Using GPAW with LDA, the effective electron mass and effective hole mass were calculated for 6 sheets that contain indium. The table below shows what came out. The atomic positions and cell shapes come from an earlier relaxation with PBE+D3(BJ).

```
crystal,form,electron mass (mₑ),hole mass (mₑ)
GaInSe2,single layer,0.15,3.4
GaInS2,single layer,0.21,3.1
Ga3InSe4,2 layers,0.14,1.8
InSe,3 layers,0.14,1.4
GaIn5Te2Se4,2 layers,0.14,1.3
InSbTe2Se,single layer,0.29,0.2
```

If we compare the effective electron mass with the effective hole mass, no clear pattern appears. Knowing one of them here does not tell us much about the other.